Computed change in volume per atom and distance to the site's neighbours for a set of point defects in crystals that contain phosphorus

The table below summarises the change in volume per atom and distance to the site's neighbours of 15 point defects in crystals that contain phosphorus. All values were obtained from MACE-MPA-0 calculations performed in MACE.

| crystal | crystal structure | defect | change in volume (%) | mean distance to neighbours (Å) |
|---|---|---|---|---|
| Ga3In4AsP6 | Cm | C-doped, cell of 28 atoms | −3.2 | 2.183 |
| GaInSbP | R3m | Zn-doped, cell of 28 atoms | −1.1 | 2.596 |
| NaCdP | P6_3mc | Li-doped, cell of 24 atoms | −0.8 | 2.470 |
| TaNb5As3P3 | Cm | 16.7% Si | −0.2 | 2.595 |
| Fe4AsP | P4mm | 12.5% Zn | 0.1 | 2.494 |
| Al7As5P2 | R3m | 4.76% Ge | 0.1 | 2.472 |
| Al5AsP4 | R3m | 6.67% Ge | 0.3 | 2.426 |
| AlSiP3 | Pnma | As-doped, cell of 40 atoms | 0.5 | 2.365 |
| Al6SbAs4P | C222 | 6.25% Te | 0.7 | 2.705 |
| TaNbP2 | Cm | Zr-doped, cell of 36 atoms | 0.9 | 2.565 |
| Al2In2PN3 | Cm | O-doped, cell of 32 atoms | 1.0 | 1.855 |
| ScPO4 | I4_1/amd | Si-doped, cell of 36 atoms | 1.1 | 1.645 |
| GaBP2 | P-4m2 | Sn-doped, cell of 32 atoms | 1.7 | 2.468 |
| Al3As2P | Imm2 | Cd-doped, cell of 30 atoms | 2.3 | 2.627 |
| AlGa5As5P | P3m1 | 20% Te | 4.1 | 2.721 |

The data provide no clear evidence of a correlation between the distance to the site's neighbours and the change in volume per atom. Comparing Zn-doped GaInSbP with Cd-doped Al3As2P, the distance to the site's neighbours is almost unchanged (2.596 Å and 2.627 Å), yet the change in volume per atom separates them clearly, with −1.1 % and 2.3 %.